## Crystals that contain zinc: band gap and formation energy

This table holds 12 crystals that contain zinc. For each one it gives the band gap and formation energy, as calculated with PBEsol in Quantum ESPRESSO.

<table>
<tr><th>crystal</th><th>band gap (eV)</th><th>formation energy (eV/atom)</th></tr>
<tr><td>Zn4Al5Au (Cm)</td><td>0.0</td><td>0.0229</td></tr>
<tr><td>LaZnSb2 (P4/nmm)</td><td>0.0</td><td>-0.6685</td></tr>
<tr><td>ZrZnAg2 (Heusler)</td><td>0.0</td><td>-0.1253</td></tr>
<tr><td>Hf2ZnCuSi4 (P-4m2)</td><td>0.0</td><td>-0.5289</td></tr>
<tr><td>ZnTe (rock salt)</td><td>0.0</td><td>-0.1606</td></tr>
<tr><td>HfTaZnRe (F-43m)</td><td>0.0</td><td>-0.1535</td></tr>
<tr><td>MgZn3Cd3Se7 (R3m)</td><td>0.8</td><td>-0.6732</td></tr>
<tr><td>MgZn2HgTe4 (I-42m)</td><td>0.9</td><td>-0.4149</td></tr>
<tr><td>Ca2Zn3O5 (R3m)</td><td>1.3</td><td>-1.9431</td></tr>
<tr><td>VZn2AsO7 (C2/m)</td><td>2.5</td><td>-1.6872</td></tr>
<tr><td>Ba2ZnO3 (C2/c)</td><td>2.9</td><td>-2.2861</td></tr>
<tr><td>Mg3ZnF8 (Imm2)</td><td>5.3</td><td>-3.2323</td></tr>
</table>

In most cases, a crystal with a larger band gap has a lower formation energy. This is a tendency, not a law. LaZnSb2 and MgZn2HgTe4 are a counterexample. With 0.9 eV against 0.0 eV, MgZn2HgTe4 has the larger band gap. But its formation energy is higher: -0.4149 eV/atom, against -0.6685 eV/atom for LaZnSb2. Of the crystals here, 3 contain oxygen. For them the mean formation energy is -1.9721 eV/atom, against -0.6594 eV/atom for the others.

Expect the PBEsol band gaps to be somewhat smaller than measured values, as is usual.